# Table of Young's modulus, bulk modulus and volume per atom for crystals of space group Pm

This table holds 11 crystals of space group Pm. Each row gives the Young's modulus, bulk modulus and volume per atom, calculated with SevenNet-l3i5 in SevenNet 0.13.0.

```
crystal,Young's modulus (GPa),bulk modulus (GPa),volume per atom (Å³)
Si3Sn2Pb3,30,40,33.0
Cd4Fe2Te3Se3,33,44,30.2
Mg2Zn5CdO8,99,122,12.9
NiPd2PtSi4,102,151,14.5
TaSi3Ge2C2,105,123,15.7
Pd3IrSi4,105,157,15.1
PtRuSiGe,116,169,15.2
VNi2Pd3Si2Ge,121,179,13.6
MgCd3Sn2O8,121,135,12.8
Ta2W2Si7Ge,244,226,14.3
MgZn2Al2Si3N8,249,180,10.7
```

MgZn2Al2Si3N8 shows the smallest volume per atom, 10.7 Å³. Si3Sn2Pb3 shows the largest, 33.0 Å³. The volume per atom and the Young's modulus tend to move in opposite directions. A larger volume per atom usually goes with a lower Young's modulus. An exception is PtRuSiGe against Mg2Zn5CdO8: PtRuSiGe has the larger volume per atom of the two (15.2 Å³ against 12.9 Å³), yet its Young's modulus of 116 GPa is higher than that of Mg2Zn5CdO8 (99 GPa). NiPd2PtSi4 and Ta2W2Si7Ge match closely in volume per atom, at 14.5 Å³ and 14.3 Å³. In Young's modulus they differ clearly, with 102 GPa and 244 GPa.